## Table of lattice parameter a and bulk modulus for crystals of space group P-43m

The table lists the lattice parameter a and bulk modulus of 6 crystals of space group P-43m, calculated with LAK in VASP 6.6.1.

```
crystal    a (Å)  bulk modulus (GPa)
Al4Sb3As  6.1337               56.47
Al4SbAs3  5.8673               66.26
Al4As3P   5.6716               77.85
Al4AsP3   5.5539               85.96
Zr3GeO8   5.1136              228.16
SnC7      4.0470              264.46
```

The sequence of crystals by lattice parameter a runs exactly opposite to their sequence by bulk modulus. The highest bulk modulus in the table belongs to SnC7, at 264.46 GPa, and the lowest to Al4Sb3As, at 56.47 GPa.